The following 10 crystals of space group Cm were calculated with GFN1-xTB, using tblite 0.8.0. For each crystal the table shows the bulk modulus, mean nearest-neighbour distance, transverse speed of sound and Poisson's ratio.

| crystal | bulk modulus (GPa) | mean nearest-neighbour distance (Å) | transverse speed of sound (km/s) | Poisson's ratio |
|---|---|---|---|---|
| Be6TeSe5 | 87 | 2.24 | 3.847 | 0.20 |
| Al4Ga2AsP5 | 66 | 2.40 | 3.476 | 0.27 |
| Al2AsP | 69 | 2.38 | 3.271 | 0.29 |
| Al2Ga3InP6 | 71 | 2.41 | 3.236 | 0.28 |
| Al3Ga3As2P4 | 63 | 2.41 | 3.134 | 0.26 |
| ScGa5N6 | 103 | 1.97 | 2.744 | 0.33 |
| Ga2AsP | 63 | 2.46 | 2.741 | 0.28 |
| AlGa6As5P2 | 58 | 2.45 | 2.580 | 0.28 |
| In2AsP | 60 | 2.59 | 1.923 | 0.36 |
| In5As4P | 55 | 2.61 | 1.681 | 0.37 |

Of all the crystals listed, In5As4P has the highest Poisson's ratio, at 0.37. The lowest value belongs to Be6TeSe5, at 0.20. The Poisson's ratio and the transverse speed of sound tend to move in opposite directions here: a higher Poisson's ratio usually comes with a lower transverse speed of sound. Compare Al2AsP with Al3Ga3As2P4. Although Al2AsP has the higher Poisson's ratio (0.29 versus 0.26), its transverse speed of sound of 3.271 km/s is higher than the 3.134 km/s of Al3Ga3As2P4. Take the series Al2AsP 0.29, Ga2AsP 0.28, In2AsP 0.36. Only one element is exchanged, going down its group, yet the Poisson's ratio goes up at some steps and down at others.